### Computed mean nearest-neighbour distance, elastic constant C33 and minimum optical phonon frequency of crystals that contain cadmium

For 19 crystals that contain cadmium, I calculated the mean nearest-neighbour distance, elastic constant C33 and minimum optical phonon frequency with SevenNet-0, using SevenNet. The values are collected below.

<table>
<tr><th>crystal</th><th>mean nearest-neighbour distance (Å)</th><th>C33 (GPa)</th><th>min. optical phonon at Γ (cm⁻¹)</th></tr>
<tr><td>YCdPd (P-62m)</td><td>2.8991</td><td>73.19</td><td>48.7</td></tr>
<tr><td>CaLi4CdSn2 (R-3m)</td><td>2.8394</td><td>52.57</td><td>−31.5</td></tr>
<tr><td>MnCdTe2 (P3m1)</td><td>2.7736</td><td>54.64</td><td>29.9</td></tr>
<tr><td>Cd2TeSe (P3m1)</td><td>2.7383</td><td>59.23</td><td>32.9</td></tr>
<tr><td>CaLi4CdSi2 (R-3m)</td><td>2.6933</td><td>91.97</td><td>−53.2</td></tr>
<tr><td>Cd5HgSe2S4 (P3m1)</td><td>2.5949</td><td>75.26</td><td>19.6</td></tr>
<tr><td>Cd6SeS5 (P3m1)</td><td>2.5814</td><td>80.04</td><td>21.0</td></tr>
<tr><td>MgZnCd2Se4 (R3m)</td><td>2.5806</td><td>79.65</td><td>31.1</td></tr>
<tr><td>ZnCd2HgS4 (P3m1)</td><td>2.4979</td><td>90.64</td><td>27.5</td></tr>
<tr><td>BaCaCd2O4 (P4/mmm)</td><td>2.3333</td><td>118.83</td><td>−143.7</td></tr>
<tr><td>ScGaCdC2 (P-4m2)</td><td>2.3026</td><td>211.29</td><td>86.7</td></tr>
<tr><td>CdPbO3 (R-3)</td><td>2.2049</td><td>127.23</td><td>79.5</td></tr>
<tr><td>Be4CdS5 (I-4m2)</td><td>2.1651</td><td>119.75</td><td>55.3</td></tr>
<tr><td>CeCdCuO4 (I4mm)</td><td>2.1301</td><td>162.64</td><td>63.7</td></tr>
<tr><td>Cd2Co6CN (P4/mmm)</td><td>2.0446</td><td>260.57</td><td>91.0</td></tr>
<tr><td>MgZn2CdO4 (P-42m)</td><td>2.0355</td><td>135.32</td><td>105.9</td></tr>
<tr><td>Cd2GeSnO6 (R3)</td><td>2.0210</td><td>170.42</td><td>95.8</td></tr>
<tr><td>Zn4CdO5 (R3m)</td><td>2.0143</td><td>207.98</td><td>40.8</td></tr>
<tr><td>Ba3Mg2CdB3O9F3 (R3)</td><td>1.7758</td><td>120.38</td><td>42.5</td></tr>
</table>

There is a general tendency for the elastic constant C33 to be lower in crystals whose mean nearest-neighbour distance is larger, with some departures. This does not hold for ScGaCdC2 and Ba3Mg2CdB3O9F3. Although the mean nearest-neighbour distance of ScGaCdC2 is larger (2.3026 Å compared with 1.7758 Å), its elastic constant C33 is higher (211.29 GPa compared with 120.38 GPa). CaLi4CdSi2 and MgZnCd2Se4 form a further exception: CaLi4CdSi2 has the larger mean nearest-neighbour distance (2.6933 Å against 2.5806 Å), yet its elastic constant C33 of 91.97 GPa is higher than the 79.65 GPa of MgZnCd2Se4. Please keep in mind that imaginary phonon frequencies are listed here as negative numbers. Where such a value appears, the structure is not stable in this form.